Computed minimum optical phonon frequency and basal-plane Drude plasma energy for crystals of space group P-6m2

The following table gives minimum optical phonon frequency and basal-plane Drude plasma energy for 10 crystals of space group P-6m2. The values were obtained from PBEsol calculations performed with the unnamed plane-wave code.

```
crystal	min. optical phonon at Γ (cm⁻¹)	basal-plane Drude plasma energy (eV)
ZrVC2	271.69	2.63
TiWN2	227.78	2.21
HfAlC2	198.11	3.21
Nb2P3	137.13	3.01
ZrWGe2	132.36	4.48
Ta2WN3	118.22	4.79
TaRuGe	116.43	5.06
TiGa2Ag	79.76	4.50
NiAg3	52.88	6.24
AgSn3	23.86	8.33
```

Of all entries, the minimum optical phonon frequency is highest for ZrVC2, at 271.69 cm⁻¹, and lowest for AgSn3, at 23.86 cm⁻¹. Minimum optical phonon frequency and basal-plane Drude plasma energy broadly run against each other in this set, with a higher minimum optical phonon frequency usually matched by a lower basal-plane Drude plasma energy.

The tendency does not hold for ZrVC2 compared with TiWN2. Although the minimum optical phonon frequency of ZrVC2 is higher, 271.69 cm⁻¹ as opposed to 227.78 cm⁻¹, its basal-plane Drude plasma energy of 2.63 eV is higher than the 2.21 eV of TiWN2. A mean minimum optical phonon frequency of 52.17 cm⁻¹ is found for the 3 entries that contain silver, as against 171.67 cm⁻¹ for the others.